**Table of mean nearest-neighbour distance and density for crystals of space group R-3m**

Using GPAW 26.7.0 with r2SCAN, mean nearest-neighbour distance and density were calculated for 15 crystals of space group R-3m. The table gives the results. Mean atomic masses come from the formulas, not from the calculations.

| crystal | mean nearest-neighbour distance (Å) | density (g/cm³) | mean atomic mass (u) |
|---|---|---|---|
| SrHg2As2 | 2.7666 | 7.453 | 127.7 |
| TlBiS2 | 2.9354 | 7.282 | 119.4 |
| TlSbS2 | 2.8756 | 6.271 | 97.6 |
| TlAsS2 | 2.7381 | 6.239 | 85.9 |
| Ta2WB6 | 1.9563 | 12.466 | 67.8 |
| Ge2SeS | 2.7284 | 5.135 | 64.1 |
| AlCu4 | 2.5385 | 7.632 | 56.2 |
| YSF | 2.3262 | 3.998 | 46.7 |
| NaInF2 | 2.1844 | 4.890 | 44.0 |
| Al4CoNi2 | 2.4271 | 5.241 | 40.6 |
| KCrS2 | 2.6168 | 3.162 | 38.8 |
| Ti3Zn2O8 | 1.9485 | 4.608 | 31.0 |
| NaAsF4 | 2.1533 | 3.830 | 29.0 |
| Al | 2.6102 | 1.912 | 27.0 |
| MgTi4O8 | 2.0033 | 3.896 | 26.4 |

Broadly, where the mean atomic mass is higher, the mean nearest-neighbour distance is larger too. Ta2WB6 and Al go against this: Ta2WB6 has the higher mean atomic mass (67.8 u against 27.0 u), yet its mean nearest-neighbour distance is smaller, 1.9563 Å against 2.6102 Å. Each step down the group increases the mean nearest-neighbour distance, as the series shows: TlAsS2 2.7381 Å, TlSbS2 2.8756 Å, TlBiS2 2.9354 Å.